The table lists the longitudinal speed of sound and bulk modulus of 8 crystals that contain hafnium, calculated with SevenNet-l3i5 in SevenNet 0.13.0. Mean atomic masses are taken from the formulas, not from the calculations.

```
crystal             longitudinal speed of sound (km/s)  bulk modulus (GPa)  mean atomic mass (u)
Ba2ZrHfO6 (P4/mmm)                                 6.3                 153                    64
HfTi2N3 (P2_1/m)                                   7.2                 267                    53
Zr2Hf2CN2 (R3m)                                    5.7                 205                    83
Zr3Hf2CN4 (R-3m)                                   6.7                 252                    70
Hf2MnCo (I4mm)                                     4.0                 169                   118
HfNbCN (C2)                                        6.4                 252                    74
HfTiCr2N4 (P2/m)                                   5.4                 175                    48
Hf2CoNi3Si4 (C222)                                 5.6                 199                    70
```

The bulk modulus is highest for HfTi2N3 and lowest for Ba2ZrHfO6, at 267 GPa and 153 GPa. Longitudinal speed of sound and bulk modulus tend to rise together, with a higher longitudinal speed of sound mostly paired with a higher bulk modulus.

One exception is Ba2ZrHfO6. Its longitudinal speed of sound is higher than that of HfTiCr2N4, 6.3 km/s against 5.4 km/s, but its bulk modulus is lower, 153 GPa against 175 GPa. The mean bulk modulus is 230 GPa among the 5 crystals that contain nitrogen and 174 GPa among the rest.